## Gap between filled and empty levels and maximum atomic spin moment of point defects in crystals that contain oxygen

We calculated gap between filled and empty levels and maximum atomic spin moment for 7 point defects in crystals that contain oxygen. The method was mTASK, and the program was VASP. The geometries used here were relaxed with HSE06 first.

```
crystal  crystal structure                      defect  gap between filled and empty levels (eV)  max. spin moment of an atom (μB)
HfSiO4            I4_1/amd  Ba-doped, cell of 48 atoms                                     0.483                              0.23
BaTiO3                Amm2  As-doped, cell of 40 atoms                                     0.842                              0.41
Li3NbO4              I-43m   P-doped, cell of 32 atoms                                     0.990                              0.36
MgWO4                 P2/c                    12.5% Cu                                     1.055                              0.74
HfO2              P4_2/nmc  Rh-doped, cell of 24 atoms                                     1.103                              0.76
Ta2O5                 Pmmn                    12.5% Mn                                     1.295                              3.07
BeO               P4_2/mnm  As-doped, cell of 32 atoms                                     1.469                              0.42
```

The maximum atomic spin moment ranges from 0.23 μB for Ba-doped HfSiO4 to 3.07 μB for Ta2O5 with 12.5% Mn. As a tendency, a larger gap between filled and empty levels goes with a larger maximum atomic spin moment. The tendency does not hold for As-doped BeO and Rh-doped HfO2. As-doped BeO has a larger gap between filled and empty levels (1.469 eV vs. 1.103 eV). Its maximum atomic spin moment is nonetheless smaller (0.42 μB vs. 0.76 μB).